## Young's modulus, Debye temperature and elastic constant C13 for a set of crystals that contain magnesium

For 10 crystals that contain magnesium, the Young's modulus, Debye temperature and elastic constant C13 were calculated with PET-MAD-S 1.6, using UPET 0.3.1, and the results are collected in the following table.

```
crystal      structure  Young's modulus (GPa)  elastic Debye temperature (K)  C13 (GPa)
Mg2Zn2TeSe3       P3m1                     53                         243.12      29.30
MgTe          wurtzite                     36                         195.73      23.19
Lu2Mg              R32                     33                         139.84      21.11
LuMg           WC type                     38                         169.01      23.37
MgZn2BeTe4        P3m1                     56                         228.37      23.16
MgSnCS             R3m                     65                         312.79      23.55
Mg3Hg2S5         I-4m2                     48                         233.40      50.58
Mg5HgTe3S3        P3m1                     43                         223.09      29.29
Mg5HgTe4Se2       P3m1                     36                         184.78      26.76
MgSiO3             R-3                    328                         947.12      69.95
```

The Debye temperature and the elastic constant C13 rise together in most cases, though not in every pair of crystals. One departure concerns MgZn2BeTe4 and Mg5HgTe4Se2. With a Debye temperature of 228.37 K, MgZn2BeTe4 exceeds Mg5HgTe4Se2 (184.78 K), while its elastic constant C13, at 23.16 GPa, is lower than that of Mg5HgTe4Se2, at 26.76 GPa. The comparison of MgSnCS with Mg3Hg2S5 likewise departs from the trend. Here MgSnCS exhibits the higher Debye temperature (312.79 K versus 233.40 K), yet its elastic constant C13 of 23.55 GPa is lower than the 50.58 GPa found for Mg3Hg2S5. Of the crystals listed, MgSiO3 has the highest elastic constant C13, at 69.95 GPa, and Lu2Mg the lowest elastic constant C13, at 21.11 GPa.

A calculation of this type says nothing about whether a given crystal can be made, and some of those listed here exist only on paper.